### Overview of the ionisation energy, band gap and electron affinity of films that contain oxygen

For 16 films that contain oxygen, I calculated the ionisation energy, band gap and electron affinity with PBEsol as implemented in CP2K 2026.2. The results are collected in the following table. Before these calculations, I relaxed all structures with r2SCAN.

| crystal | crystal structure | film | ionisation energy (eV) | band gap (eV) | electron affinity (eV) |
|---|---|---|---|---|---|
| Li2MgZrO4(100) | I-4m2 | 10.5 Å | 5.4 | 3.064 | 2.32 |
| BaO2(001) | I4/mmm | 6.8 Å | 4.4 | 2.321 | 2.07 |
| LiHC2O2(010) | P-1 | 4.7 Å | 6.2 | 2.821 | 3.37 |
| ScTaO4(010) | P-1 | 5.1 Å | 3.9 | 2.877 | 1.07 |
| BaSrO2(11-20) | P-6m2 | 9.1 Å | 2.1 | 1.058 | 1.09 |
| BiPO4(001) | Cmcm | 14.4 Å | 7.2 | 3.865 | 3.29 |
| RbSrCO3F(11-20) | P-6m2 | 5.3 Å | 5.1 | 3.525 | 1.54 |
| NbAlO4(001) | C2/m | 18.5 Å | 6.9 | 3.172 | 3.75 |
| TaCrO4(110) | I4_1md | 9.3 Å | 6.1 | 0.867 | 5.26 |
| SiGeO4(001) | P-42_1m | 16.7 Å | 6.4 | 0.986 | 5.43 |
| Bi2TeO2(101) | I4/mmm | 7.6 Å | 4.2 | 0.915 | 3.28 |
| In2O3(0001) | R-3c | 9.7 Å | 6.5 | 1.370 | 5.09 |
| HfO2(110) | I4_1/amd | 8.4 Å | 6.4 | 3.949 | 2.42 |
| YNbO4(010) | C2/c | 16.4 Å | 7.2 | 3.372 | 3.81 |
| BaSrCa2Sb2O(100) | I4mm | 9.6 Å | 2.5 | 0.501 | 2.03 |
| ZnSi2SnO6(001) | C2/c | 7.7 Å | 6.2 | 2.854 | 3.36 |

SiGeO4(001) has the largest electron affinity in the table, at 5.43 eV, while the smallest electron affinity, 1.07 eV, belongs to ScTaO4(010). The electron affinity and the ionisation energy mostly rise together in this table: a larger electron affinity usually goes with a higher ionisation energy. This does not hold for TaCrO4(110) and BiPO4(001). Although the electron affinity of TaCrO4(110) is larger (5.26 eV compared with 3.29 eV), its ionisation energy of 6.1 eV is lower than the 7.2 eV of BiPO4(001). Averaged over the 3 crystals that contain strontium, the electron affinity is 1.55 eV. For the remaining crystals, the mean is 3.42 eV. A similar electron affinity does not imply a similar ionisation energy, as BiPO4(001) and Bi2TeO2(101) show: their electron affinities are 3.29 eV and 3.28 eV, their ionisation energies 7.2 eV and 4.2 eV.